Listed below are 10 films that contain oxygen. For each, the ionisation energy and band gap were obtained by calculation with HSE03 in the unnamed plane-wave code. All calculations use structures relaxed beforehand with PBEsol.

| crystal | crystal structure | film | ionisation energy (eV) | band gap (eV) |
|---|---|---|---|---|
| Sc2TiSiO7(010) | Cm | 8.7 Å | 7.3 | 5.4 |
| Li2VAlO4(100) | – | 10 Å, V at the surface | 4.2 | 2.7 |
| AlBiO3(11-20) | R-3 | 5.0 Å | 6.7 | 3.8 |
| KLaTi2O6(100) | I-42m | 10.9 Å | 7.0 | 3.7 |
| NbVO5(010) | Cm | 3.7 Å | 7.7 | 3.5 |
| HfO2(100) | P4_2/nmc | 3.6 Å | 6.9 | 5.2 |
| SnO2(010) | Pbca | 9.7 Å | 9.2 | 3.0 |
| YNbO4(100) | P2_1 | 15.3 Å | 7.7 | 3.8 |
| Y2Si2O7(110) | C2/m | 16.1 Å | 7.3 | 5.6 |
| ScZnGaO4(11-20) | R3m | 6.5 Å | 7.0 | 4.1 |

The ionisation energy gives no reliable indication of the band gap in this set.